Computed volume per atom and band gap across crystals of space group Cm

Here we look at 7 crystals of space group Cm. Their volume per atom and band gap were calculated in the unnamed plane-wave code with PBE+D3(BJ), and the table below shows the results. Unlike the other columns, the mean atomic mass was not calculated but simply follows from the formula of each crystal.

```
crystal     volume per atom (Å³)  mean atomic mass (u)  band gap (eV)
Nb2W2Te3S5                 20.43                  91.4           0.00
Bi4Sb2Te9                  32.96                 148.5           0.15
HfTaTe2Se2                 24.68                 128.8           0.00
In3BiTe5Se                 29.97                 127.0           0.00
AlB5PN5                    11.91                  15.2           0.00
Ta2PtP3F3                  16.06                  78.5           0.48
Ta2Br5Cl3                  27.36                  86.8           0.92
```

On the whole, the mean atomic mass rises along with the volume per atom: where the volume per atom is larger, the mean atomic mass is usually higher too. Not every pair follows the trend. Compare In3BiTe5Se and HfTaTe2Se2: the volume per atom is 29.97 Å³ for In3BiTe5Se and 24.68 Å³ for HfTaTe2Se2, while the mean atomic mass is 127.0 u and 128.8 u, so here the mean atomic mass is lower for the crystal whose volume per atom is larger. Averaged over the 4 crystals that contain tellurium, the volume per atom comes to 27.01 Å³, compared with 18.44 Å³ for the rest of the table.